### Mean nearest-neighbour distance, elastic constant C44 and Young's modulus for a set of crystals of space group P-31m

This data set holds 13 crystals of space group P-31m with their mean nearest-neighbour distance, elastic constant C44 and Young's modulus, all calculated with PET-OMAD-S using UPET.

| crystal | mean nearest-neighbour distance (Å) | C44 (GPa) | Young's modulus (GPa) |
|---|---|---|---|
| SrAs2O6 | 1.940 | 44 | 147.7 |
| PbAs2O6 | 1.946 | 42 | 141.4 |
| CaTa2O6 | 2.032 | 43 | 134.1 |
| PbSb2O6 | 2.073 | 37 | 111.4 |
| Ta2PbO6 | 2.051 | 36 | 110.0 |
| Nb2PbO6 | 2.049 | 35 | 101.8 |
| Li2HfF6 | 2.005 | 46 | 92.9 |
| Li2ZrF6 | 2.018 | 45 | 90.4 |
| Li2NbF6 | 1.993 | 41 | 80.6 |
| AuPd2Te6 | 2.729 | 42 | 79.0 |
| BaW2O6 | 2.049 | 27 | 61.3 |
| SrAs2S6 | 2.428 | 18 | 45.4 |
| MgSn2Br6 | 2.750 | 19 | 29.6 |

The mean nearest-neighbour distance was largest for MgSn2Br6 and smallest for SrAs2O6, with values of 2.750 Å and 1.940 Å. A larger mean nearest-neighbour distance tended to go with a lower elastic constant C44 in this table. AuPd2Te6 and Nb2PbO6 did not fit this. The mean nearest-neighbour distance of AuPd2Te6 was larger (2.729 Å against 2.049 Å), but its elastic constant C44, 42 GPa, was higher than the 35 GPa of Nb2PbO6. AuPd2Te6 and MgSn2Br6 had nearly the same mean nearest-neighbour distance (2.729 Å and 2.750 Å) but clearly different elastic constants C44 (42 GPa and 19 GPa).